# Maximum atomic spin moment and maximum gap near the Fermi level across point defects in crystals that contain yttrium

The table below covers 7 point defects in crystals that contain yttrium. The maximum atomic spin moment and maximum gap near the Fermi level in it were calculated with PBE0@PBE, using GPAW 26.7.0. Just so it's clear, the relaxation of the structures was done earlier, with PBEsol.

```json
[
  {"crystal": "LuYF6", "crystal structure": "Fm-3m", "defect": "F vacancy, cell of 31 atoms", "max. spin moment of an atom (μB)": 0.09, "max. gap near the Fermi level (eV)": 6.792},
  {"crystal": "Y2Si2O7", "crystal structure": "C2/m", "defect": "Sb-doped, cell of 33 atoms", "max. spin moment of an atom (μB)": 0.17, "max. gap near the Fermi level (eV)": 2.622},
  {"crystal": "YAl2InN4", "crystal structure": "P-42m", "defect": "6.25% C", "max. spin moment of an atom (μB)": 0.23, "max. gap near the Fermi level (eV)": 2.902},
  {"crystal": "YCd2BiBr2O4", "crystal structure": "Pm", "defect": "25% S", "max. spin moment of an atom (μB)": 0.29, "max. gap near the Fermi level (eV)": 2.797},
  {"crystal": "LaYTa2O8", "crystal structure": "P2", "defect": "W-doped, cell of 24 atoms", "max. spin moment of an atom (μB)": 0.65, "max. gap near the Fermi level (eV)": 3.392},
  {"crystal": "YTaO4", "crystal structure": "P2/c", "defect": "W-doped, cell of 24 atoms", "max. spin moment of an atom (μB)": 0.66, "max. gap near the Fermi level (eV)": 3.438},
  {"crystal": "LaYNb2O8", "crystal structure": "C2", "defect": "Mo-doped, cell of 24 atoms", "max. spin moment of an atom (μB)": 0.72, "max. gap near the Fermi level (eV)": 2.760}
]
```

For maximum gap near the Fermi level and maximum atomic spin moment, there's no clear pattern across the table. For YCd2BiBr2O4 with 25% S and Mo-doped LaYNb2O8 the maximum gap near the Fermi level hardly differs (2.797 eV and 2.760 eV), while the maximum atomic spin moment clearly does (0.29 μB and 0.72 μB).